Crystals that contain boron: bulk modulus, minimum optical phonon frequency, volume per atom and longitudinal speed of sound

Below are the bulk modulus, minimum optical phonon frequency, volume per atom and longitudinal speed of sound of 8 crystals that contain boron. We calculated them with GFN1-xTB, using tblite 0.8.0.

| crystal | bulk modulus (GPa) | min. optical phonon at Γ (cm⁻¹) | volume per atom (Å³) | longitudinal speed of sound (km/s) |
|---|---|---|---|---|
| B5P4N (R3m) | 185 | 140.9 | 10.786 | 10.99 |
| B3AsN2 (Cm) | 162 | 248.5 | 10.277 | 8.66 |
| B3AsP2 (Cmc2_1) | 159 | 127.2 | 12.339 | 9.45 |
| B5SbAsP3 (R3m) | 154 | 81.3 | 13.058 | 8.47 |
| B4SbAsP2 (Cm) | 149 | 113.8 | 13.317 | 8.04 |
| B4BiP3 (Amm2) | 139 | 94.9 | 13.807 | 7.32 |
| AlB5P6 (Cm) | 135 | 154.2 | 13.465 | 9.73 |
| Al5B2As5P2 (R3m) | 85 | 14.4 | 19.107 | 5.63 |

- Of all the crystals here, B3AsN2 has the highest minimum optical phonon frequency: 248.5 cm⁻¹. At the other end sits Al5B2As5P2, with 14.4 cm⁻¹.
- Here minimum optical phonon frequency and longitudinal speed of sound mostly rise together. A higher minimum optical phonon frequency usually comes with a higher longitudinal speed of sound.
- Compare B3AsN2 and B5P4N. B3AsN2 has the higher minimum optical phonon frequency, 248.5 cm⁻¹ against 140.9 cm⁻¹. But its longitudinal speed of sound, 8.66 km/s, is lower than the 10.99 km/s of B5P4N.